# Densities of states near the Fermi level in crystals that contain gold

For 7 crystals that contain gold, densities of states near the Fermi level were calculated with PBE, using FLEUR. The results are collected below. Before these calculations, the structures were relaxed with r2SCAN. The mean atomic mass is not a calculated result. It follows from the chemical formula.

| crystal | structure | DOS within 0.2 eV of the Fermi level (states/eV per atom) | mean atomic mass (u) |
|---|---|---|---|
| V3Au | Pm-3n | 1.783 | 87.4 |
| InAuO | Cmme | 0.082 | 109.3 |
| Zr3Au | Pm-3n | 1.077 | 117.7 |
| Nb3Au | Pm-3n | 1.441 | 118.9 |
| InCu2Au2Sn | I4mm | 0.307 | 125.8 |
| InAu4Sn | R3 | 0.317 | 170.2 |
| Ta3Au | Pm-3n | 1.417 | 185.0 |

Mean atomic mass and density of states near the Fermi level do not appear to be linked in any clear way here. Crystals that contain indium, 3 in number, average 0.235 states/eV per atom in density of states near the Fermi level, compared with 1.429 states/eV per atom for the rest.